## Computed density of states near the Fermi level, mean nearest-neighbour distance and surface energy of films that contain iridium

This log entry collects the density of states near the Fermi level, mean nearest-neighbour distance and surface energy of 11 films that contain iridium, calculated at the PBE level in VASP.

| crystal | crystal structure | film | DOS within 0.2 eV of the Fermi level (states/eV per atom) | mean nearest-neighbour distance (Å) | surface energy (J/m²) |
|---|---|---|---|---|---|
| Al4CuIr(100) | I422 | 12.2 Å | 0.4 | 2.5095 | 1.5 |
| NiPd2IrGe2(001) | P-4m2 | 6.4 Å | 0.7 | 2.5718 | 1.2 |
| TaIrSi2(010) | Pmn2_1 | 11.2 Å | 0.6 | 2.5025 | 1.7 |
| Ir2P(111) | antifluorite | 12.9 Å | 0.4 | 2.4017 | 1.9 |
| Ir2SiGe(100) | P2_1 | 14.5 Å | 0.3 | 2.4927 | 1.0 |
| NiIrSi2(010) | Pmc2_1 | 17.9 Å | 0.3 | 2.3344 | 2.6 |
| NiIrGe2(100) | Pmn2_1 | 7.3 Å | 0.6 | 2.4015 | 1.5 |
| PdIr4(100) | C2/m | 11.9 Å | 1.2 | 2.6471 | 2.4 |
| NbIrGe(001) | Pnma | 14.9 Å | 0.6 | 2.5548 | 2.3 |
| IrWO4(010) | Cmmm | 13.5 Å | 0.4 | 1.9752 | 0.8 |
| IrMo(110) | Pmma | 8.2 Å | 1.0 | 2.6130 | 3.1 |

As a rule, though with exceptions, the mean nearest-neighbour distance is larger in crystals whose density of states near the Fermi level is higher. Not every pair follows the tendency. The density of states near the Fermi level of NiIrGe2(100) is higher than that of Al4CuIr(100) (0.6 states/eV per atom versus 0.4 states/eV per atom), while its mean nearest-neighbour distance of 2.4015 Å is smaller than the 2.5095 Å of Al4CuIr(100).